Here are 15 point defects in crystals that contain oxygen, each with its maximum gap near the Fermi level, change in volume per atom and distance to the site's neighbours. The numbers come from calculations with LDA, run in VASP 6.6.1.

```
crystal     crystal structure                      defect  max. gap near the Fermi level (eV)  change in volume (%)  mean distance to neighbours (Å)
GeSnO4                   Cmmm  Bi-doped, cell of 24 atoms                               0.513                   6.5                            2.164
MgZn3O4                  P3m1  Bi-doped, cell of 32 atoms                               1.358                   4.5                            2.213
SnO2                 P4_2/mnm  Ta-doped, cell of 24 atoms                               1.408                   0.9                            2.002
MgZn2O3                    Cm  La-doped, cell of 36 atoms                               1.546                   4.2                            2.246
Mg3Zn2O5                 C2/m  Cu-doped, cell of 30 atoms                               1.856                  -0.3                            2.106
SrTiO3       cubic perovskite  Sn-doped, cell of 40 atoms                               1.889                   1.7                            1.998
Ga3InO6                    R3  Cd-doped, cell of 40 atoms                               2.005                   2.5                            2.206
LaScAlBiO6                 R3  Sn-doped, cell of 40 atoms                               2.303                   2.2                            2.045
AlInO3                    R32                    12.5% Sn                               2.360                   0.9                            2.121
Ba3W2O9                  R-3c  Sr-doped, cell of 28 atoms                               3.373                  -1.6                            2.839
Si3GeO8                  C2/m   B-doped, cell of 36 atoms                               3.978                   0.8                            1.913
CsAlO2                  Fd-3m   F-doped, cell of 32 atoms                               4.204                   1.4                            1.857
Al3GaO6                    R3  Zn-doped, cell of 40 atoms                               4.580                   1.1                            2.022
ScAl2GaO6                  R3  Si-doped, cell of 40 atoms                               4.650                  -0.7                            1.842
SiO2                   P3_221   B-doped, cell of 27 atoms                               5.602                  -3.5                            1.455
```

As a rule, the change in volume per atom is smaller where the maximum gap near the Fermi level is larger. The tendency does not hold for F-doped CsAlO2 and Cu-doped Mg3Zn2O5. Of the two, F-doped CsAlO2 has the larger maximum gap near the Fermi level, at 4.204 eV compared with 1.856 eV. But its change in volume per atom of 1.4 % is larger than the -0.3 % of Cu-doped Mg3Zn2O5.